Calculated minimum direct gap, ionisation energy and electron affinity of films that contain titanium

Take 10 films that contain titanium. Their minimum direct gap, ionisation energy and electron affinity, as listed below, were obtained from PBE calculations in VASP 6.6.1.

<table>
<tr><th>crystal</th><th>crystal structure</th><th>film</th><th>minimum direct gap (eV)</th><th>ionisation energy (eV)</th><th>electron affinity (eV)</th></tr>
<tr><td>TiO2(100)</td><td>–</td><td>14 Å, O at the surface</td><td>2.20</td><td>7.6</td><td>5.365</td></tr>
<tr><td>TiSiO4(100)</td><td>Cmmm</td><td>15.7 Å</td><td>0.91</td><td>7.5</td><td>6.574</td></tr>
<tr><td>NaLaTi2O6(100)</td><td>I-42m</td><td>10.9 Å</td><td>2.46</td><td>6.3</td><td>3.819</td></tr>
<tr><td>Sr2TiSnO6(100)</td><td>P4/mbm</td><td>11.3 Å</td><td>2.30</td><td>6.2</td><td>3.925</td></tr>
<tr><td>TiS2(001)</td><td>Fd-3m</td><td>4.8 Å</td><td>0.92</td><td>6.0</td><td>5.280</td></tr>
<tr><td>Zr3Ti2O10(100)</td><td>–</td><td>9 Å, Ti at the surface</td><td>1.67</td><td>6.0</td><td>4.357</td></tr>
<tr><td>Sr2ZrTiO6(100)</td><td>I4/m</td><td>8.5 Å</td><td>2.87</td><td>5.9</td><td>3.079</td></tr>
<tr><td>TiSnPb2O6(010)</td><td>Amm2</td><td>16.0 Å</td><td>2.17</td><td>5.3</td><td>3.229</td></tr>
<tr><td>MgTiN2(001)</td><td>Pnma</td><td>10.7 Å</td><td>1.22</td><td>4.0</td><td>2.822</td></tr>
<tr><td>HfTiSi2C4(11-20)</td><td>P3m1</td><td>8.1 Å</td><td>1.01</td><td>4.0</td><td>3.062</td></tr>
</table>

- The electron affinity and the ionisation energy tend to move together. A larger electron affinity usually comes with a higher ionisation energy. There can be exceptions.
- TiS2(001) and NaLaTi2O6(100) break the pattern. The electron affinity of TiS2(001) is larger: 5.280 eV against 3.819 eV. But its ionisation energy is lower: 6.0 eV against 6.3 eV.
- Sr2ZrTiO6(100) and HfTiSi2C4(11-20) almost match in electron affinity: 3.079 eV against 3.062 eV. In ionisation energy they differ clearly: 5.9 eV against 4.0 eV.
- 7 of the crystals contain oxygen. Their average ionisation energy comes to 6.4 eV. The other crystals average 4.7 eV.